## Computed defect formation energy, outward shift of the neighbours and maximum shift of a host atom in a set of point defects in crystals that contain potassium

Listed here are 12 point defects in crystals that contain potassium together with their defect formation energy, outward shift of the neighbours and maximum shift of a host atom. The values were computed with SevenNet-l3i5 in SevenNet.

| crystal | crystal structure | defect | defect formation energy (eV) | mean outward shift of neighbours (Å) | max. shift of a host atom (Å) |
|---|---|---|---|---|---|
| K5Te3 | I4/m | K vacancy (6-fold site), cell of 31 atoms | 1.206 | -0.104 | 0.5 |
| K4ZnAsP | R3m | P-on-As antisite, cell of 28 atoms | 0.206 | -0.060 | 0.1 |
| KAlF4 | P4/mbm | K vacancy, cell of 23 atoms | 5.326 | 0.233 | 0.2 |
| KInS2 | R-3m | In-on-K antisite, cell of 28 atoms | 1.914 | -0.005 | 0.0 |
| KBiS2 | R-3m | Bi vacancy, cell of 27 atoms | 3.184 | 0.239 | 0.3 |
| KMgF3 | cubic perovskite | K vacancy, cell of 34 atoms | 5.496 | 0.061 | 0.1 |
| KCrP2S7 | C2 | S vacancy (site 4 of 4), cell of 32 atoms | 0.914 | -0.308 | 0.5 |
| KYSO | Pmm2 | K vacancy, cell of 31 atoms | 2.177 | 0.108 | 0.4 |
| K2PdC2 | P-3m1 | Pd vacancy, cell of 29 atoms | 1.682 | 0.026 | 0.2 |
| KH3F4 | R-3c | F vacancy (next to 1 H), cell of 31 atoms | 5.962 | -0.857 | 0.9 |
| KAuF4 | I4/mcm | Au-on-K antisite, cell of 24 atoms | 5.919 | -0.152 | 0.2 |
| K3TaNb2O9 | Amm2 | K vacancy (site 2 of 2), cell of 29 atoms | 4.029 | 0.023 | 0.0 |

Of all entries, the F vacancy in KH3F4 has the highest defect formation energy (5.962 eV) and the P-on-As antisite in K4ZnAsP the lowest (0.206 eV). A plot of the defect formation energy against the outward shift of the neighbours for these crystals would show no clear trend. The 4 crystals that contain fluorine have a mean defect formation energy of 5.676 eV. The others have a mean of 1.914 eV.

Defect energies are for neutral defects, with atoms exchanged against the pure elements.